# Computed formation energy and volume per atom for crystals that contain ruthenium

The table lists the formation energy and volume per atom of 14 crystals that contain ruthenium, as calculated with AM05 in SIESTA.

| crystal | structure | formation energy (eV/atom) | volume per atom (Å³) |
|---|---|---|---|
| TiRuSb | half-Heusler | −0.366 | 19.1 |
| Ta3AlRu2 | P4/mmm | −0.232 | 16.0 |
| AgRu | P4/mmm | 0.666 | 15.0 |
| Ru3Si2 | P-6m2 | −0.139 | 14.5 |
| Pt4RuMoSi6 | Pm | −0.689 | 14.4 |
| NbAlRu2 | Heusler | −0.625 | 14.4 |
| AgRhRu2 | P3m1 | 0.166 | 14.2 |
| NbAlNiRu | P4mm | −0.397 | 13.7 |
| Ba2TaRuO6 | P4/mmm | −2.574 | 13.2 |
| TiAlNiRu | P4mm | −0.652 | 13.2 |
| Ba2TaRuO6 | Fm-3m | −2.577 | 13.2 |
| TaRuSn2O6 | Pmm2 | −1.612 | 12.8 |
| BaCaRu2O6 | Imm2 | −1.856 | 12.1 |
| Ti2FeRuO6 | R3 | −2.110 | 10.2 |

In general, the formation energy is higher where the volume per atom is larger. Not all crystals follow this pattern. For TiRuSb, the volume per atom is 19.1 Å³ and thus larger than the 14.2 Å³ of AgRhRu2, while the formation energy of TiRuSb (−0.366 eV/atom) is lower than that of AgRhRu2 (0.166 eV/atom).